The table lists minimum direct gap and electron affinity for 11 films that contain titanium, calculated with r2SCAN+rVV10 in the unnamed plane-wave code.

```
crystal             crystal structure    film  minimum direct gap (eV)  electron affinity (eV)
ZrTiO4(100)                      Pmma   5.8 Å                     3.03                     4.1
KLaTiO4(100)                   P4/nmm   3.8 Å                     4.08                     1.5
KLaTi2O6(100)                   I-42m   5.5 Å                     3.57                     1.8
MgTiO3(0001)                      R-3  13.9 Å                     4.03                     2.0
Ti3Pb2O8(110)                    C2/m   5.3 Å                     3.11                     2.8
ZrTi3O8(100)                     Cmmm   9.9 Å                     1.92                     5.7
TiNiGe(110)              half-Heusler   7.9 Å                     0.23                     4.1
TiO2(110)                      rutile  13.0 Å                     2.48                     5.2
HfTiO4(100)                      C2/m  10.3 Å                     2.99                     3.5
TiGeO4(100)                      Cmmm   9.6 Å                     1.54                     6.3
Cs2TiBr3Cl3(11-20)                R3m  11.1 Å                     1.90                     4.9
```

As the minimum direct gap rises, the electron affinity mostly falls. The trend does not hold for ZrTi3O8(100) and TiNiGe(110). ZrTi3O8(100) has the larger minimum direct gap, 1.92 eV against 0.23 eV, but its electron affinity is larger, 5.7 eV against 4.1 eV. Of all entries, KLaTiO4(100) has the largest minimum direct gap and TiNiGe(110) the smallest minimum direct gap, at 4.08 eV and 0.23 eV.